### Volume per atom, density of states near the Fermi level, band gap and density of crystals that contain scandium

This entry collects volume per atom, density of states near the Fermi level, band gap and density of 11 crystals that contain scandium. We calculated everything with r2SCAN+rVV10, using VASP 6.6.1.

```json
[
  {"crystal": "ScRuGe (P-62m)", "volume per atom (Å³)": 16.084, "DOS within 0.2 eV of the Fermi level (states/eV per atom)": 0.3, "band gap (eV)": 0.0, "density (g/cm³)": 7.52},
  {"crystal": "ScRhGe (P-62m)", "volume per atom (Å³)": 16.369, "DOS within 0.2 eV of the Fermi level (states/eV per atom)": 0.4, "band gap (eV)": 0.0, "density (g/cm³)": 7.46},
  {"crystal": "ScNiGe (P-62m)", "volume per atom (Å³)": 15.264, "DOS within 0.2 eV of the Fermi level (states/eV per atom)": 0.6, "band gap (eV)": 0.0, "density (g/cm³)": 6.39},
  {"crystal": "ScCd (CsCl type)", "volume per atom (Å³)": 21.649, "DOS within 0.2 eV of the Fermi level (states/eV per atom)": 0.8, "band gap (eV)": 0.0, "density (g/cm³)": 6.04},
  {"crystal": "KScRu2O6 (P4/mmm)", "volume per atom (Å³)": 11.422, "DOS within 0.2 eV of the Fermi level (states/eV per atom)": 0.5, "band gap (eV)": 0.0, "density (g/cm³)": 5.56},
  {"crystal": "ScV2BrN2 (P-6m2)", "volume per atom (Å³)": 12.966, "DOS within 0.2 eV of the Fermi level (states/eV per atom)": 0.7, "band gap (eV)": 0.0, "density (g/cm³)": 5.44},
  {"crystal": "Sc2GeTe4 (R3m)", "volume per atom (Å³)": 29.403, "DOS within 0.2 eV of the Fermi level (states/eV per atom)": 0.2, "band gap (eV)": 0.0, "density (g/cm³)": 5.43},
  {"crystal": "ScAs (rock salt)", "volume per atom (Å³)": 20.418, "DOS within 0.2 eV of the Fermi level (states/eV per atom)": 0.1, "band gap (eV)": 0.0, "density (g/cm³)": 4.87},
  {"crystal": "ScP (rock salt)", "volume per atom (Å³)": 18.696, "DOS within 0.2 eV of the Fermi level (states/eV per atom)": 0.1, "band gap (eV)": 0.0, "density (g/cm³)": 3.37},
  {"crystal": "Mg2Sc6C (Fm-3m)", "volume per atom (Å³)": 21.799, "DOS within 0.2 eV of the Fermi level (states/eV per atom)": 1.0, "band gap (eV)": 0.0, "density (g/cm³)": 2.80},
  {"crystal": "ScBN2 (Cmm2)", "volume per atom (Å³)": 13.375, "DOS within 0.2 eV of the Fermi level (states/eV per atom)": 0.2, "band gap (eV)": 0.0, "density (g/cm³)": 2.60}
]
```

In this table, volume per atom and density don't show any clear relation. Density is the mean atomic mass divided by the volume per atom. With mass in u and volume in Å³, multiplying by 1.6605 gives g/cm³. Of all crystals in the table, Sc2GeTe4 has the largest volume per atom (29.403 Å³) and KScRu2O6 the smallest volume per atom (11.422 Å³).